**Table of linear thermal expansion coefficient at 300 K, Grüneisen parameter, heat capacity at 300 K and volume per atom for crystals of space group Pm-3m**

The linear thermal expansion coefficient at 300 K, Grüneisen parameter, heat capacity at 300 K and volume per atom in this table were calculated for 10 crystals of space group Pm-3m with PBEsol. The calculations were run in VASP 6.6.1.

| crystal | linear thermal expansion at 300 K (×10⁻⁶/K) | Grüneisen parameter at 300 K | isobaric heat capacity at 300 K (J/(K·mol of atoms)) | volume per atom (Å³) |
|---|---|---|---|---|
| Cd3PbF8 | 20 | 2.244 | 23.72 | 13.993 |
| CaPb3Te4 | 18 | 1.937 | 25.35 | 33.054 |
| LaY3Se4 | 13 | 1.937 | 24.91 | 24.215 |
| KNa3F4 | 40 | 1.915 | 24.72 | 14.468 |
| KNa3Cl4 | 43 | 1.859 | 25.81 | 24.524 |
| TiNb3C4 | 5 | 1.762 | 18.30 | 10.756 |
| Cs3RbI4 | 40 | 1.623 | 26.27 | 54.318 |
| La4SbAs3 | 10 | 1.537 | 24.57 | 29.822 |
| Mg8Si3Ge | 14 | 1.357 | 23.04 | 21.156 |
| K8SeS3 | 27 | 1.329 | 24.98 | 33.937 |

Taken as a whole, the table shows a tendency for the heat capacity at 300 K to be higher in crystals whose volume per atom is larger. Not every pair follows the pattern. For La4SbAs3 and LaY3Se4, the volumes per atom are 29.822 Å³ and 24.215 Å³, so La4SbAs3 has the larger volume per atom, yet the heat capacities at 300 K are 24.57 J/(K·mol of atoms) and 24.91 J/(K·mol of atoms), and the heat capacity at 300 K of La4SbAs3 is the lower one. The volume per atom ranges from 10.756 Å³ for TiNb3C4 to 54.318 Å³ for Cs3RbI4.